This table reports calculated basal-plane thermal expansion coefficient at 300 K, elastic constant C11 and formation energy for 12 crystals of space group P-6m2. The calculations were made with PBEsol in VASP.

| crystal | basal-plane thermal expansion coefficient at 300 K (×10⁻⁶/K) | C11 (GPa) | formation energy (eV/atom) |
|---|---|---|---|
| RbSrCO3F | 21.61 | 88.7 | -2.49 |
| Au2SnBi | 15.60 | 110.4 | -0.12 |
| BaAgAs | 12.33 | 116.8 | -0.79 |
| SiSn | 3.61 | 118.2 | 0.13 |
| BaPdAs | 7.99 | 121.4 | -0.95 |
| Al3Pt | 16.79 | 138.4 | -0.39 |
| Al3Rh | 16.72 | 171.2 | -0.39 |
| Al2CuPt | 19.04 | 189.6 | -0.44 |
| NiCu3 | 12.52 | 287.8 | 0.01 |
| SiC | 2.19 | 475.2 | -0.09 |
| NiRu3 | 6.38 | 561.6 | 0.07 |
| NiIr3 | 5.72 | 586.8 | 0.08 |

At 21.61 ×10⁻⁶/K, the basal-plane thermal expansion coefficient at 300 K of RbSrCO3F is the largest in the set. The smallest basal-plane thermal expansion coefficient at 300 K belongs to SiC, with 2.19 ×10⁻⁶/K. As a tendency, the basal-plane thermal expansion coefficient at 300 K and the formation energy run in opposite directions: the crystals whose basal-plane thermal expansion coefficient at 300 K is larger mostly have a formation energy that is lower. Al3Pt does not fit this tendency: its basal-plane thermal expansion coefficient at 300 K is larger than that of BaPdAs (16.79 ×10⁻⁶/K against 7.99 ×10⁻⁶/K), yet its formation energy is higher (-0.39 eV/atom against -0.95 eV/atom). Al3Rh and BaAgAs also depart from the tendency. Although the basal-plane thermal expansion coefficient at 300 K of Al3Rh is larger, at 16.72 ×10⁻⁶/K compared with 12.33 ×10⁻⁶/K for BaAgAs, its formation energy (-0.39 eV/atom) is higher than that of BaAgAs (-0.79 eV/atom). The 3 crystals that contain aluminium have a mean basal-plane thermal expansion coefficient at 300 K of 17.52 ×10⁻⁶/K, and the others one of 9.77 ×10⁻⁶/K.